Point defects in crystals that contain rubidium: maximum shift of a host atom and defect formation energy

Using GPAW with PBE, the maximum shift of a host atom and defect formation energy were calculated for 12 point defects in crystals that contain rubidium. The table shows the results.

```
crystal,crystal structure,defect,max. shift of a host atom (Å),defect formation energy (eV)
CsRbZrCl6,F-43m,"Cs vacancy, cell of 35 atoms",0.051,5.475
RbCdF3,cubic perovskite,"F vacancy, cell of 39 atoms",0.103,4.810
Rb2SnF6,P-3,"F vacancy, cell of 26 atoms",0.272,4.506
CsRbI2,R-3m,"Rb vacancy, cell of 27 atoms",0.276,4.198
RbLuS2,R-3m,"Rb interstitial, cell of 29 atoms",0.639,3.336
RbWN2F,P4/mmm,"Rb vacancy, cell of 29 atoms",0.069,1.934
Rb2TeCl6,Fm-3m,"Cl vacancy, cell of 35 atoms",0.339,1.828
Cs3RbCl4,Cmmm,"Cl interstitial, cell of 33 atoms",1.968,0.962
Rb3Bi,P6_3/mmc,"Rb vacancy (11-fold site), cell of 23 atoms",0.495,0.872
RbF,rock salt,"F vacancy, cell of 31 atoms",0.090,0.727
CsRbGa2S4,C2,"Rb-on-Cs antisite, cell of 32 atoms",0.106,0.131
RbKH2,R-3m,"K-on-Rb antisite, cell of 28 atoms",0.074,-0.076
```

Looking at the maximum shift of a host atom column, the largest value belongs to the Cl interstitial in Cs3RbCl4 (1.968 Å) and the smallest to the Cs vacancy in CsRbZrCl6 (0.051 Å). The defect formation energy and the maximum shift of a host atom show no clear relation in this table. Splitting the table, the 3 crystals that contain chlorine give a mean maximum shift of a host atom of 0.786 Å and the remaining ones 0.236 Å.

The defects are neutral, and their energies are for atoms exchanged with the pure elements.